# Density and mean nearest-neighbour distance for crystals of space group Fm-3m

Calculations with r2SCAN in the unnamed code supplied the density and mean nearest-neighbour distance shown here for 13 crystals of space group Fm-3m. Unlike the other columns, the mean atomic mass comes directly from the formula, not from calculation.

\begin{tabular}{lrrr}
\hline
crystal & density (g/cm³) & mean nearest-neighbour distance (Å) & mean atomic mass (u) \\
\hline
AlPd7 & 10.9 & 2.750 & 96 \\
Ca6PbBiN2 & 4.9 & 2.648 & 68 \\
ZrNbPb2O6 & 8.3 & 2.199 & 69 \\
Sr2SiGeO6 & 6.0 & 1.991 & 37 \\
NiCu6Pt & 11.1 & 2.563 & 79 \\
RbKW2O6 & 7.9 & 2.136 & 59 \\
Sr2ZrGeO6 & 5.8 & 2.093 & 44 \\
Ca2ZrSnO6 & 4.8 & 2.190 & 39 \\
K2TaVO6 & 5.7 & 2.074 & 41 \\
BaCaHf2O6 & 7.4 & 2.237 & 63 \\
MnFe7 & 7.4 & 2.602 & 56 \\
SrTa2PbO6 & 9.5 & 2.188 & 75 \\
AlNi3 & 7.7 & 2.427 & 51 \\
\hline
\end{tabular}

Crystals with a higher density mostly have a higher mean atomic mass as well, though not without exceptions. AlNi3 and Ca6PbBiN2 run against this tendency: AlNi3 has the higher density of the two (7.7 g/cm³ against 4.9 g/cm³), yet its mean atomic mass is lower (51 u against 68 u). More room per atom decides the case of Ca6PbBiN2 and AlNi3: 23.4 Å³ against 11.0 Å³. With density equal to mean atomic mass over volume per atom, this makes Ca6PbBiN2 the less dense crystal despite its heavier atoms. Crystals that contain calcium, 3 in all, reach a mean density of 5.7 g/cm³. The remaining ones come to 8.0 g/cm³.